# Films with (001) faces that contain boron: net spin moment per atom and density of states near the Fermi level

Calculated net spin moment per atom and density of states near the Fermi level are tabulated for 6 films with (001) faces that contain boron. Calculations were done with r2SCAN in VASP. The crystal structures had been relaxed with a different method, PBEsol, before these calculations.

| crystal | crystal structure | film | net moment per atom (μB) | DOS within 0.2 eV of the Fermi level (states/eV per atom) |
|---|---|---|---|---|
| FeB4(001) | Pnnm | 9.0 Å | 0.1 | 0.168 |
| Fe2MoB4(001) | Immm | 12.5 Å | 0.4 | 0.358 |
| Fe3NiB4(001) | – | 8 Å, Ni at the surface | 0.8 | 0.390 |
| Fe4B3(001) | C2/c | 3.7 Å | 1.3 | 0.428 |
| FeB(001) | – | 8 Å, Fe at the surface | 1.0 | 0.435 |
| MnB(001) | Pnma | 4.1 Å | 1.5 | 0.583 |

The density of states near the Fermi level ranges from 0.168 states/eV per atom for FeB4(001) to 0.583 states/eV per atom for MnB(001). A tendency is seen: as the net spin moment per atom rises, the density of states near the Fermi level mostly rises with it. Against this trend, the density of states near the Fermi level of Fe4B3(001) (0.428 states/eV per atom) is lower than that of FeB(001) (0.435 states/eV per atom), even though the net spin moment per atom of Fe4B3(001) (1.3 μB) is larger than that of FeB(001) (1.0 μB).